Calculations with mBJ in VASP provide the band gaps of 10 crystals that contain hafnium, which are set out in the table below. The geometries were not relaxed anew here, but taken from an earlier relaxation with PBE. It should be kept in mind that the mean atomic mass is determined by the formula and is not an outcome of the calculations.

| crystal | structure | mean atomic mass (u) | band gap (eV) |
|---|---|---|---|
| Li2HfO3 | C2/c | 40.06 | 6.066 |
| HfSi2SnO8 | P-4 | 40.11 | 5.761 |
| HfSi2N4 | Pm | 41.53 | 3.261 |
| ZrHf2GeO8 | Amm2 | 54.07 | 3.877 |
| ZrHfO4 | P4/mmm | 55.62 | 4.590 |
| ZrHf2MoO8 | Amm2 | 56.01 | 2.537 |
| HfCd2SnO6 | I4/m | 61.80 | 3.093 |
| HfTiPb2O6 | I4/m | 73.68 | 2.936 |
| SrHf2PbO6 | Pmm2 | 74.78 | 4.390 |
| Zr3HfSe8 | Pmm2 | 90.33 | 0.974 |

Broadly speaking, the band gap falls as the mean atomic mass rises in this set, so that crystals with a higher mean atomic mass mostly show a smaller band gap. SrHf2PbO6 runs against this tendency: its mean atomic mass of 74.78 u is higher than that of ZrHf2MoO8 (56.01 u), yet its band gap, 4.390 eV, is larger than the 2.537 eV found for ZrHf2MoO8. ZrHfO4 and ZrHf2MoO8 share almost the same mean atomic mass (55.62 u as against 56.01 u), and yet the band gap of ZrHfO4, 4.590 eV, stands clearly apart from the 2.537 eV of ZrHf2MoO8.